Change in volume per atom and distance to the site's neighbours for a set of bromine-doped crystals

Each row gives one of 17 bromine-doped crystals. The columns hold the change in volume per atom and distance to the site's neighbours, as calculated with PBEsol in the unnamed plane-wave code.

```
crystal       crystal structure                                                             defect  change in volume (%)  mean distance to neighbours (Å)
RuO2                   P4_2/mnm                                         Br-doped, cell of 24 atoms                 5.468                            2.288
Ag2HgSiSe2S2                 C2                                         Br-doped, cell of 32 atoms                 3.153                            2.312
AlWO4                      C2/m                                         Br-doped, cell of 36 atoms                 5.044                            2.350
MoP2                     Cmc2_1                                         Br-doped, cell of 36 atoms                 1.340                            2.399
TiO2                   P4_2/mnm                                         Br-doped, cell of 48 atoms                 3.919                            2.425
HfC                   rock salt                                         Br-doped, cell of 32 atoms                 3.694                            2.524
GaN                 zinc blende                                         Br-doped, cell of 32 atoms                 6.451                            2.549
CsCrS2                     R-3m                                         Br-doped, cell of 28 atoms                 2.018                            2.683
Si                      diamond                                         Br-doped, cell of 54 atoms                 0.661                            2.683
GeSnSeS3                     P1                                         Br-doped, cell of 36 atoms                 1.908                            2.701
WSi2                     P6_222                                         Br-doped, cell of 27 atoms                 2.563                            2.710
Zn5CdTe3Se3                P3m1                                         Br-doped, cell of 36 atoms                 2.092                            2.726
HfSiSe                   P4/nmm  Br-doped, −1% biaxial strain in the (001) plane, cell of 48 atoms                 0.352                            2.760
Ge                      diamond                                         Br-doped, cell of 54 atoms                 1.914                            2.764
InTe                     I4/mcm  Br-doped, +1% biaxial strain in the (001) plane, cell of 32 atoms                 0.372                            2.795
Hg2SeS                     P3m1                                         Br-doped, cell of 32 atoms                 2.538                            2.943
BiSb3Te5Se                   P1                                         Br-doped, cell of 30 atoms                 0.219                            3.207
```

Br-doped BiSb3Te5Se has the largest distance to the site's neighbours in the table, at 3.207 Å. Br-doped RuO2 has the smallest, at 2.288 Å. Crystals with a larger change in volume per atom mostly have a smaller distance to the site's neighbours. The tendency has exceptions. Br-doped WSi2 has a larger change in volume per atom than Br-doped MoP2, at 2.563 % against 1.340 %. Yet its distance to the site's neighbours is larger, at 2.710 Å against 2.399 Å. Split the table into the 3 crystals that contain oxygen and the rest. The mean distance to the site's neighbours is 2.354 Å for the first group and 2.697 Å for the second.